Results for arsenic-doped crystals: change in volume per atom and substitution energy

Calculations with PBEsol in the unnamed plane-wave code gave the change in volume per atom and substitution energy of the 9 arsenic-doped crystals listed here.

```
crystal,crystal structure,defect,change in volume (%),substitution energy (eV)
SrSi2,P4_332,"As-doped, cell of 24 atoms",1.097,-0.09
PtGe,Pnma,"As-doped, cell of 32 atoms",0.368,0.66
CdCu2GeSe4,I-42m,"As-doped, cell of 32 atoms",-0.146,0.96
CdCu2GeS4,Pmn2_1,"As-doped, cell of 32 atoms",0.924,1.50
Cd4SeS3,R-3m,"As-doped, cell of 32 atoms",0.694,1.93
ZnS,R3m,"As-doped, cell of 30 atoms",0.892,2.60
Sc3GeN2,P6_3/mmc,"As-doped, cell of 36 atoms",3.740,3.57
BiFeO3,R3c,"As-doped, cell of 30 atoms",5.098,4.28
CdO,rock salt,"As-doped, cell of 32 atoms",4.322,4.30
```

The largest change in volume per atom was found for As-doped BiFeO3, at 5.098 %. The smallest change in volume per atom belonged to As-doped CdCu2GeSe4, at -0.146 %. As a tendency, the substitution energy was higher for crystals with a larger change in volume per atom. As-doped SrSi2 and As-doped Cd4SeS3 did not follow this tendency. As-doped SrSi2 had the larger change in volume per atom of the two (1.097 % against 0.694 %), but its substitution energy of -0.09 eV was lower than the 1.93 eV of As-doped Cd4SeS3. The defects were neutral, and their energies were for atoms exchanged with the pure elements.